## Calculated mean nearest-neighbour distance and maximum zone-centre phonon frequency without LO shift of crystals of three elements

The following 9 crystals of three elements are shown with mean nearest-neighbour distance and maximum zone-centre phonon frequency without LO shift. The calculations used PET-MAD-S 1.6 and were run in UPET.

```
crystal   structure  mean nearest-neighbour distance (Å)  max. phonon at Γ, no LO shift (cm⁻¹)
WSi3C4         P3m1                                 1.89                                860.69
Hf5SiN8        R-3m                                 2.04                                838.37
Nb4SiC3    P6_3/mmc                                 2.28                                573.57
HfTaN2       P4/nmm                                 2.20                                571.04
Al4As3P       P-4m2                                 2.43                                436.79
Ti3TaSi4       Pmmm                                 2.59                                408.01
Al5InAs6       Pmm2                                 2.47                                378.73
CaZn2P2       P-3m1                                 2.53                                294.76
KInTe2       I4/mcm                                 3.05                                185.47
```

The mean nearest-neighbour distance and the maximum zone-centre phonon frequency without LO shift tend to run opposite. A larger mean nearest-neighbour distance usually comes with a lower maximum zone-centre phonon frequency without LO shift. Nb4SiC3 and HfTaN2 go against this. The mean nearest-neighbour distance of Nb4SiC3 is larger, 2.28 Å against 2.20 Å. Yet its maximum zone-centre phonon frequency without LO shift is higher, 573.57 cm⁻¹ against 571.04 cm⁻¹.

WSi3C4 has the highest maximum zone-centre phonon frequency without LO shift in the table, 860.69 cm⁻¹. KInTe2 has the lowest maximum zone-centre phonon frequency without LO shift, 185.47 cm⁻¹. The mean maximum zone-centre phonon frequency without LO shift is 670.16 cm⁻¹ for the 4 crystals that contain silicon and 373.36 cm⁻¹ for the rest.